Calculated values of maximum atomic spin moment and gap between filled and empty levels are given below for 6 point defects in crystals that contain selenium. All were obtained with WC in SIESTA. All calculations were performed on structures relaxed with PBE.

| crystal | crystal structure | defect | max. spin moment of an atom (μB) | gap between filled and empty levels (eV) |
|---|---|---|---|---|
| Sn2SeS3 | Ima2 | Fe-doped, cell of 24 atoms | 1.817 | 0.000 |
| BaCd2SeC | P3m1 | Se-on-Cd antisite (7-fold site), −1% biaxial strain in the (0001) plane, cell of 30 atoms | 1.097 | 0.045 |
| Cd2SeSO8 | Pm | Cd vacancy (site 2 of 2), cell of 23 atoms | 0.435 | 0.000 |
| MgZnSe2 | P3m1 | Zn vacancy, cell of 35 atoms | 0.370 | 0.000 |
| W2MoSeS5 | – | Br-doped, sheet, cell of 27 atoms | 0.352 | 0.143 |
| GeSe2 | Fdd2 | 16.7% Sb | 0.283 | 0.153 |

A larger maximum atomic spin moment mostly goes with a smaller gap between filled and empty levels. One departure from this is found for the Se-on-Cd antisite in BaCd2SeC compared with the Zn vacancy in MgZnSe2. The maximum atomic spin moment is larger for the Se-on-Cd antisite in BaCd2SeC (1.097 μB against 0.370 μB), but the gap between filled and empty levels is larger (0.045 eV against 0.000 eV).